Overview of formation energy and elastic constant C33 in crystals that contain arsenic

This page collects the formation energy and elastic constant C33 of 9 crystals that contain arsenic, as calculated with MACE-MPA-0 in MACE.

| crystal | formation energy (eV/atom) | C33 (GPa) |
|---|---|---|
| Al5InAsN5 (P3m1) | -0.921 | 250.66 |
| Ga2In3AsP4 (R3m) | -0.275 | 123.56 |
| Ga7As3PN3 (R3m) | -0.158 | 146.61 |
| VMoAs2 (P-6m2) | -0.155 | 231.27 |
| AlGa2As2N (P3m1) | -0.312 | 179.64 |
| K2Ca2BiAs (P4mm) | -0.770 | 37.17 |
| Al2GaIn2As5 (R3m) | -0.333 | 116.17 |
| GaSbAsP (R3m) | -0.027 | 20.01 |
| Al8Sb4AsP3 (R3m) | -0.313 | 122.03 |

The formation energy ranges from -0.921 eV/atom for Al5InAsN5 up to -0.027 eV/atom for GaSbAsP. There is no clear trend linking the formation energy to the elastic constant C33 in this set.